**Calculated minimum direct gap, density and mean nearest-neighbour distance for crystals that contain vanadium**

Below, the minimum direct gap, density and mean nearest-neighbour distance of 7 crystals that contain vanadium are shown. These values were obtained from r2SCAN+SOC calculations in the unnamed plane-wave code. No calculation gives the mean atomic mass. It is read from the formula.

| crystal | structure | minimum direct gap (eV) | density (g/cm³) | mean nearest-neighbour distance (Å) | mean atomic mass (u) |
|---|---|---|---|---|---|
| VAg3O4 | I-42m | 1.09 | 6.0 | 1.95 | 54.82 |
| VAg3Te4 | P-43m | 0.84 | 5.6 | 2.66 | 110.62 |
| VCu3O4 | I-42m | 0.54 | 5.5 | 1.86 | 38.20 |
| Li3VTe4 | P-43m | 1.30 | 3.4 | 2.61 | 72.77 |
| Na3VO4 | I-42m | 4.50 | 2.6 | 1.93 | 22.99 |
| Na3VTe4 | P-43m | 1.33 | 2.4 | 2.74 | 78.79 |
| K3VO4 | I-42m | 4.20 | 2.4 | 2.07 | 29.03 |

At the top of the range in minimum direct gap stands Na3VO4, with 4.50 eV. At the bottom stands VCu3O4, with 0.54 eV. In most cases, a larger minimum direct gap goes with a lower density. Exceptions may occur. Against this tendency, the density of VAg3O4 (6.0 g/cm³) is higher than that of VCu3O4 (5.5 g/cm³), although VAg3O4 has a larger minimum direct gap (1.09 eV against 0.54 eV).